### Elastic constant C33, longitudinal speed of sound and density in crystals that contain yttrium

This table gives calculated elastic constant C33, longitudinal speed of sound and density of 15 crystals that contain yttrium. The calculations were done with MACE-MPA-0 in MACE 0.3.16.

| crystal | C33 (GPa) | longitudinal speed of sound (km/s) | density (g/cm³) |
|---|---|---|---|
| YSc2GaN4 (P4/mmm) | 364.37 | 7.9 | 5.2 |
| RbYHf2O6 (P4/mmm) | 359.33 | 6.1 | 7.5 |
| YScIn2N4 (I-4m2) | 303.57 | 6.6 | 6.6 |
| YAl2InO6 (P-3m1) | 276.55 | 7.5 | 5.0 |
| Y2CuO4 (I4/mmm) | 246.90 | 6.3 | 5.7 |
| Y3Sc2In3O12 (R3) | 193.64 | 6.5 | 5.5 |
| YAlGaInO6 (R3) | 172.16 | 6.4 | 5.9 |
| YPbPO (P4/mmm) | 169.82 | 4.6 | 7.0 |
| YAlIn2N4 (I-4) | 156.35 | 5.8 | 5.5 |
| CeYO3 (P3m1) | 143.95 | 5.1 | 6.3 |
| YAlAsN (P3m1) | 95.74 | 5.0 | 4.1 |
| LuYCu6 (R-3m) | 90.60 | 3.9 | 7.9 |
| LuYBiSb (R3m) | 84.46 | 3.5 | 8.2 |
| YGa2 (P6/mmm) | 80.34 | 4.9 | 6.0 |
| Y2InPb5 (I4/mmm) | 60.48 | 2.7 | 9.7 |

Longitudinal speed of sound and elastic constant C33 mostly change together, with higher longitudinal speeds of sound going along with higher elastic constants C33. The trend does not always hold. Y3Sc2In3O12 has a higher longitudinal speed of sound than RbYHf2O6 (6.5 km/s against 6.1 km/s), yet its elastic constant C33 is lower: 193.64 GPa compared with 359.33 GPa.

YSc2GaN4 has the highest longitudinal speed of sound in the table (7.9 km/s), and Y2InPb5 has the lowest longitudinal speed of sound (2.7 km/s). The mean longitudinal speed of sound is 7.0 km/s among the 3 crystals that contain scandium and 5.2 km/s among the others.